# Point defects in crystals that contain silicon: density of states near the Fermi level and defect formation energy

The values in the following table are the density of states near the Fermi level and defect formation energy of 12 point defects in crystals that contain silicon. I obtained them from PBEsol calculations carried out in Quantum ESPRESSO.

```json
[
  {"crystal": "Si4Ge3C", "crystal structure": "R3m", "defect": "C-on-Si antisite (site 2 of 4), cell of 32 atoms", "DOS within 0.4 eV of the Fermi level (states/eV per atom)": 0.11, "defect formation energy (eV)": 1.66},
  {"crystal": "CoPtSi4", "crystal structure": "R-3m", "defect": "Pt interstitial, cell of 25 atoms", "DOS within 0.4 eV of the Fermi level (states/eV per atom)": 0.22, "defect formation energy (eV)": 2.14},
  {"crystal": "CoNi2Si6", "crystal structure": "Immm", "defect": "Si-on-Ni antisite, cell of 36 atoms", "DOS within 0.4 eV of the Fermi level (states/eV per atom)": 0.26, "defect formation energy (eV)": 3.43},
  {"crystal": "MoSiGe", "crystal structure": "I4mm", "defect": "Si-on-Mo antisite, cell of 27 atoms", "DOS within 0.4 eV of the Fermi level (states/eV per atom)": 0.29, "defect formation energy (eV)": 4.53},
  {"crystal": "Y3Si2I", "crystal structure": "P-3m1", "defect": "H interstitial, cell of 25 atoms", "DOS within 0.4 eV of the Fermi level (states/eV per atom)": 0.30, "defect formation energy (eV)": -0.38},
  {"crystal": "Ni3PtSi4", "crystal structure": "R3", "defect": "Pt-on-Si antisite (next to 6 Ni, 1 Pt and 6 Si), cell of 32 atoms", "DOS within 0.4 eV of the Fermi level (states/eV per atom)": 0.33, "defect formation energy (eV)": -1.81},
  {"crystal": "Si", "crystal structure": "I4_1/amd", "defect": "H interstitial, cell of 33 atoms", "DOS within 0.4 eV of the Fermi level (states/eV per atom)": 0.37, "defect formation energy (eV)": 0.72},
  {"crystal": "CoSi2", "crystal structure": "fluorite", "defect": "Co-on-Si antisite, cell of 24 atoms", "DOS within 0.4 eV of the Fermi level (states/eV per atom)": 0.41, "defect formation energy (eV)": 0.40},
  {"crystal": "TiNbSi4", "crystal structure": "Amm2", "defect": "Nb-on-Ti antisite, cell of 30 atoms", "DOS within 0.4 eV of the Fermi level (states/eV per atom)": 0.41, "defect formation energy (eV)": 0.60},
  {"crystal": "TiPd2WSi4", "crystal structure": "P4/mmm", "defect": "Pd-on-W antisite, cell of 32 atoms", "DOS within 0.4 eV of the Fermi level (states/eV per atom)": 0.49, "defect formation energy (eV)": -0.27},
  {"crystal": "BaSi", "crystal structure": "Cmcm", "defect": "Si vacancy, cell of 27 atoms", "DOS within 0.4 eV of the Fermi level (states/eV per atom)": 0.51, "defect formation energy (eV)": 1.69},
  {"crystal": "ZrCo2Si2", "crystal structure": "I4/mmm", "defect": "Si-on-Zr antisite, cell of 25 atoms", "DOS within 0.4 eV of the Fermi level (states/eV per atom)": 0.59, "defect formation energy (eV)": 4.37}
]
```

Knowing the defect formation energy of a crystal in this table tells little about its density of states near the Fermi level. The defect formation energy hardly differs between the C-on-Si antisite in Si4Ge3C (1.66 eV) and the Si vacancy in BaSi (1.69 eV), yet the density of states near the Fermi level does: 0.11 states/eV per atom against 0.51 states/eV per atom. I find the highest density of states near the Fermi level for the Si-on-Zr antisite in ZrCo2Si2 and the lowest for the C-on-Si antisite in Si4Ge3C, at 0.59 states/eV per atom and 0.11 states/eV per atom respectively. The defect energies are for neutral defects, with atoms exchanged with the pure elements.